## Crystals of space group C2/c and their calculated minimum direct gaps

Using GPAW with PBE, the minimum direct gaps were calculated for 12 crystals of space group C2/c, and the results are collected below. The values of mean atomic mass derive from the composition, not from the calculations.

```
crystal   minimum direct gap (eV)  mean atomic mass (u)
Ag2PbO2                     1.639                  91.0
InAuO3                      1.237                  72.0
KSbS2                       1.719                  56.2
Zn2As3I                     1.189                  80.4
CO2                         7.036                  14.7
Zn3P2O8                     3.438                  29.7
Al2SiO5                     5.441                  20.3
TiSi2O6                     3.443                  22.2
TaAgO3                      2.171                  67.4
Mg3Ga2N4                    1.380                  29.8
Mg3In2N4                    0.185                  39.8
Y2GeO5                      4.145                  41.3
```

A higher mean atomic mass is, for the most part, accompanied by a smaller minimum direct gap. The tendency does not hold for Ag2PbO2 and Mg3In2N4. Although Ag2PbO2 has a higher mean atomic mass (91.0 u, against 39.8 u for Mg3In2N4), its minimum direct gap of 1.639 eV is larger than the 0.185 eV of Mg3In2N4. TaAgO3 and Mg3Ga2N4 also do not follow the trend. The mean atomic mass is higher for TaAgO3 (67.4 u) than for Mg3Ga2N4 (29.8 u), while the minimum direct gap of TaAgO3 (2.171 eV) is larger than that of Mg3Ga2N4 (1.380 eV).